## Maximum shift of a host atom, outward shift of the neighbours and defect formation energy for a set of point defects in crystals that contain bismuth

The table below lists the maximum shift of a host atom, outward shift of the neighbours and defect formation energy of 14 point defects in crystals that contain bismuth, all of which were calculated with PET-OMat-S+D3(BJ) in UPET.

```
crystal        crystal structure                                                             defect  max. shift of a host atom (Å)  mean outward shift of neighbours (Å)  defect formation energy (eV)
MnBi2Te2Se2                 R-3m                                       Se vacancy, cell of 27 atoms                          0.280                                 -0.01                           2.3
GeSnBi4Te4Se4                  –                  Te vacancy (site 4 of 4), sheet, cell of 27 atoms                          0.450                                 -0.21                           1.9
InBi2SbTe6                     –  Te vacancy (next to 4 Bi, 1 In and 1 Sb), sheet, cell of 19 atoms                          0.434                                 -0.14                           1.8
Bi4Te3S3                      Cm                        Te vacancy (next to 6 Bi), cell of 29 atoms                          0.390                                 -0.23                           1.7
Bi4Te3Se3                    R3m                         Te vacancy (site 1 of 3), cell of 29 atoms                          0.182                                 -0.15                           1.7
Bi4Se3                      R-3m                  Bi-on-Se antisite (6-fold site), cell of 28 atoms                          0.200                                  0.08                           1.7
BiSbTe3                   Pmc2_1                         Bi vacancy (site 2 of 2), cell of 39 atoms                          1.329                                 -0.24                           1.7
ZrCoBi              half-Heusler                                       Co vacancy, cell of 47 atoms                          0.041                                 -0.03                           1.5
Bi2Sb2Te5Se                  R3m               Sb vacancy (next to 3 Se and 3 Te), cell of 29 atoms                          0.195                                  0.10                           1.5
BiSb3Te5S                     Cm                         Te vacancy (site 1 of 5), cell of 29 atoms                          0.252                                 -0.16                           1.4
BiSb3Te6                       –                  Te vacancy (site 1 of 6), sheet, cell of 19 atoms                          0.178                                 -0.09                           1.3
BiI                         C2/m                          I vacancy (site 2 of 2), cell of 23 atoms                          0.532                                 -0.42                           1.0
MnBi2Te4                       –                         Mn-on-Bi antisite, sheet, cell of 28 atoms                          0.301                                 -0.20                           0.2
Bi2Sb2Te3Se3                 R3m                  Bi-on-Sb antisite (site 1 of 2), cell of 30 atoms                          0.075                                  0.05                          -0.3
```

As the maximum shift of a host atom becomes larger, the outward shift of the neighbours generally becomes smaller, though a few crystals may depart from this pattern. This tendency does not hold everywhere. The Se vacancy in MnBi2Te2Se2 has a larger maximum shift of a host atom than the Te vacancy in Bi4Te3Se3 (0.280 Å against 0.182 Å), yet its outward shift of the neighbours of -0.01 Å is larger than the -0.15 Å of the Te vacancy in Bi4Te3Se3. Of all the entries, the Bi vacancy in BiSbTe3 shows the largest maximum shift of a host atom, namely 1.329 Å, and the Co vacancy in ZrCoBi the smallest, namely 0.041 Å.